Crystals of space group I-42d that contain sulfur: shear modulus and lattice parameter a

For 12 crystals of space group I-42d that contain sulfur, shear modulus and lattice parameter a were computed at the PET-OMat-S level using UPET 0.3.1 and are summarized in the table. The mean atomic mass column is obtained from composition alone, not from the calculations.

\begin{tabular}{lrrr}
\hline
crystal & mean atomic mass (u) & shear modulus (GPa) & a (Å) \\
\hline
LiYS2 & 40 & 7.12 & 5.807 \\
NaInS2 & 50 & 9.85 & 6.414 \\
NaGaS2 & 39 & 13.65 & 6.322 \\
Hg2SeS & 128 & 15.57 & 6.136 \\
LiInS2 & 46 & 17.48 & 5.755 \\
MgHgS2 & 72 & 17.90 & 5.825 \\
AgGaS2 & 60 & 20.22 & 5.780 \\
LiGaS2 & 35 & 23.88 & 5.604 \\
LiAlS2 & 25 & 24.07 & 5.587 \\
CuInS2 & 61 & 24.74 & 5.573 \\
GaCuS2 & 49 & 35.27 & 5.373 \\
Ga2SiS & 50 & 37.84 & 5.597 \\
\hline
\end{tabular}

The shear modulus of Ga2SiS, 37.84 GPa, is the maximum of the set. The minimum, 7.12 GPa, belongs to LiYS2. In most cases the lattice parameter a is smaller where the shear modulus is higher. For NaGaS2 and LiYS2 the trend does not hold: NaGaS2 has the higher shear modulus (13.65 GPa, 7.12 GPa for LiYS2), and its lattice parameter a of 6.322 Å is larger than the 5.807 Å of LiYS2. For the subset of 5 crystals that contain gallium, the mean shear modulus is 26.17 GPa. For the remaining crystals it is 16.68 GPa. The shear modulus decreases steadily in the series LiAlS2 24.07 GPa, LiGaS2 23.88 GPa, LiInS2 17.48 GPa.